# Data brief on sheets that contain tin: minimum direct gap, electron affinity and ionisation energy

I ran PBE+D3 calculations in GPAW on 6 sheets that contain tin, and the table below collects their minimum direct gap, electron affinity and ionisation energy. Before these calculations, all structures were relaxed with PBE+D3(BJ).

| crystal | form | minimum direct gap (eV) | electron affinity (eV) | ionisation energy (eV) |
|---|---|---|---|---|
| SnS2 | 3 layers | 1.6 | 5.316 | 6.7 |
| GeSnS4 | 3 layers | 1.1 | 5.601 | 6.4 |
| Mg2SnBr6 | single layer | 3.3 | 3.417 | 6.3 |
| SnSe2 | 2 layers | 0.9 | 5.279 | 5.9 |
| SnO | 3 layers | 1.8 | 3.668 | 4.1 |
| SnPbO2 | 4 layers | 1.6 | 2.657 | 3.4 |

Of all entries, SnS2 shows the highest ionisation energy, 6.7 eV. At the other end is SnPbO2, with 3.4 eV. As a rule, the ionisation energy is higher where the electron affinity is larger, with some exceptions. Compare GeSnS4 with SnS2: GeSnS4 has the larger electron affinity (5.601 eV versus 5.316 eV), but an ionisation energy (6.4 eV) that is lower than that of SnS2 (6.7 eV).